## Band gap and volume per atom of crystals that contain bismuth

7 crystals that contain bismuth with their band gap and volume per atom, calculated with r2SCAN+rVV10 in VASP. Mean atomic mass follows from the formula, not from the calculations.

| crystal | band gap (eV) | volume per atom (Å³) | mean atomic mass (u) |
|---|---|---|---|
| GeBi2I2 (R-3m) | 0.0 | 34.147 | 148.9 |
| Bi3Se4 (R-3m) | 0.0 | 29.137 | 134.7 |
| Ga4Bi2SbP (I-42m) | 0.0 | 27.477 | 106.2 |
| VFeBi (half-Heusler) | 0.6 | 16.945 | 105.3 |
| KHf2BiO6 (Fm-3m) | 1.4 | 13.615 | 70.1 |
| ScBiO3 (R3c) | 3.5 | 13.610 | 60.4 |
| AlBiO3 (R3c) | 3.3 | 10.966 | 56.8 |

Volume per atom ranges from 10.966 Å³ for AlBiO3 to 34.147 Å³ for GeBi2I2. Volume per atom and mean atomic mass rank the crystals identically. The 3 crystals that contain oxygen have a mean volume per atom of 12.730 Å³, the others 26.927 Å³.